# Data: density, maximum atomic spin moment and volume per atom of crystals of three elements

Calculated density, maximum atomic spin moment and volume per atom of 6 crystals of three elements are given below. Method: PW91. Program: SIESTA 5.4.2. Mean atomic mass is fixed by the formula and is not a calculated quantity.

```
crystal            density (g/cm³)  max. spin moment of an atom (μB)  mean atomic mass (u)  volume per atom (Å³)
TaVO4 (Cmmm)                  7.29                             1.783                    49                  11.2
InFeO3 (P6_3/mmc)             5.91                             3.890                    44                  12.3
Mn2PI (P-6m2)                 5.34                             3.937                    67                  20.8
Li2CuO2 (Immm)                3.56                             0.505                    22                  10.2
Ba2CuS3 (P-6)                 3.41                             0.276                    72                  35.3
V3GaO6 (R3)                   2.58                             1.181                    32                  20.5
```

Volume per atom: maximum 35.3 Å³ (Ba2CuS3), minimum 10.2 Å³ (Li2CuO2). In most cases, the higher the mean atomic mass, the larger the volume per atom. TaVO4 and V3GaO6 depart from this. The mean atomic mass of TaVO4 is higher (49 u against 32 u), but its volume per atom is smaller (11.2 Å³ against 20.5 Å³).